**Computed outward shift of the neighbours, density of states near the Fermi level, maximum shift of a host atom and defect formation energy of point defects in crystals that contain titanium**

Each of the 13 point defects in crystals that contain titanium in the table has been treated with LDA in GPAW, and the outward shift of the neighbours, density of states near the Fermi level, maximum shift of a host atom and defect formation energy given there are the results of these calculations.

```
crystal      crystal structure                                                             defect  mean outward shift of neighbours (Å)  DOS within 0.4 eV of the Fermi level (states/eV per atom)  max. shift of a host atom (Å)  defect formation energy (eV)
Ti2TaRu3                P4/mmm                                Ru-on-Ti antisite, cell of 24 atoms                                 0.072                                                        0.7                           0.20                         2.682
YTi2Ga4                 I4/mmm                                Ti-on-Ga antisite, cell of 28 atoms                                -0.015                                                        0.8                           0.15                         1.168
TiAlWC                   P-3m1                                        W vacancy, cell of 31 atoms                                -0.088                                                        0.3                           0.09                         1.132
HfTi3Si8                  C222                  Hf-on-Ti antisite (site 1 of 2), cell of 24 atoms                                 0.052                                                        0.3                           0.07                         0.398
TiNbCo4                  F-43m                                Ti-on-Nb antisite, cell of 24 atoms                                -0.011                                                        1.4                           0.03                        -0.446
TiNbAl6                   C2/m  Ti-on-Al antisite (next to 8 Al, 3 Nb and 1 Ti), cell of 24 atoms                                -0.007                                                        0.4                           0.03                         0.939
TiNbO4                    Cmmm                O vacancy (next to 2 Nb and 1 Ti), cell of 23 atoms                                -0.123                                                        0.4                           0.20                         6.224
TiNbAlC                  P-3m1                                Nb-on-Ti antisite, cell of 32 atoms                                 0.015                                                        0.3                           0.03                         0.196
Y2Ti2SiGe                 P4mm                                       Ti vacancy, cell of 23 atoms                                -0.025                                                        1.2                           0.13                         2.616
TiTaNbC3                  I4mm                                       Ti vacancy, cell of 29 atoms                                 0.062                                                        0.3                           0.08                         6.500
Ti4TaNb2Al9               Pmmm                  Al-on-Ti antisite (site 2 of 4), cell of 32 atoms                                -0.009                                                        0.6                           0.09                         0.211
TiVSi4                    P2/c                                       Ti vacancy, cell of 23 atoms                                -0.042                                                        0.3                           0.14                         3.415
Zr3TiC4                  Pm-3m                                       Ti vacancy, cell of 31 atoms                                 0.178                                                        0.3                           0.18                         8.559
```

Of the crystals listed, 4 contain aluminium. Their mean maximum shift of a host atom is 0.06 Å, against 0.13 Å for the remainder. Broadly speaking, defect formation energy and maximum shift of a host atom move together: the crystals whose defect formation energy is higher mostly show a larger maximum shift of a host atom. The tendency is not without exceptions. Thus the Ti vacancy in TiTaNbC3 has a higher defect formation energy than the Ti-on-Ga antisite in YTi2Ga4 (6.500 eV against 1.168 eV), yet its maximum shift of a host atom is smaller: 0.08 Å compared with 0.15 Å.